### The maximum zone-centre phonon frequency without LO shift, volume per atom and formation energy of crystals that contain oxygen

The table below holds the maximum zone-centre phonon frequency without LO shift, volume per atom and formation energy of 9 crystals that contain oxygen. All values were calculated with MACE-MPA-0+D3(BJ) in MACE.

| crystal | max. phonon at Γ, no LO shift (cm⁻¹) | volume per atom (Å³) | formation energy (eV/atom) |
|---|---|---|---|
| HgSO4 (F-43m) | 1053.7 | 26.04 | -1.05 |
| LaSbO4 (Pbcn) | 685.9 | 15.07 | -2.64 |
| ZrSnPb2O6 (R3m) | 743.7 | 14.49 | -2.15 |
| Sr2TiPbO6 (Fm-3m) | 774.2 | 13.62 | -2.61 |
| Ba2CaTi3O9 (Amm2) | 811.0 | 12.56 | -3.31 |
| Hf2SiPbO8 (I-4m2) | 912.4 | 12.40 | -2.76 |
| MgZn5O6 (R3) | 524.7 | 12.09 | -1.79 |
| ZnSnO3 (P2/c) | 630.6 | 11.37 | -1.62 |
| MgGe3O7 (C2) | 856.6 | 11.32 | -2.06 |

The volume per atom does not follow the maximum zone-centre phonon frequency without LO shift in any clear way here. At the extremes of volume per atom stand HgSO4 with 26.04 Å³ and MgGe3O7 with 11.32 Å³.